For 12 crystals that contain cobalt, the maximum atomic spin moment and density were calculated with LDA in Quantum ESPRESSO. The values are given below. Calculations like these leave open whether all of the crystals can be made, and some of them exist only on paper.

```
crystal         structure  max. spin moment of an atom (μB)  density (g/cm³)
CoPd               P4/mmm                              1.86           11.145
Fe2CoNi2Pd3          Pmmm                              2.91           10.528
Al7CoCu4Ir4          Cmm2                              1.63           10.325
FeCoPb2O6           Fm-3m                              2.37            9.788
MnCo              WC type                              0.00            9.716
CrCdFeCo            F-43m                              2.57            8.892
La2MnCoO6           Fm-3m                              2.53            7.606
CoMoSi       half-Heusler                              0.00            7.509
MnCoSi               Pnma                              2.11            7.231
CoNiSi       half-Heusler                              0.81            6.734
MnCo2O4            spinel                              3.30            6.185
Co2IBr3             P-6m2                              1.10            5.776
```

The density of CoPd, 11.145 g/cm³, is the highest density in the table. At the other end stands Co2IBr3 with 5.776 g/cm³. The density is of no clear help in judging the maximum atomic spin moment for these crystals.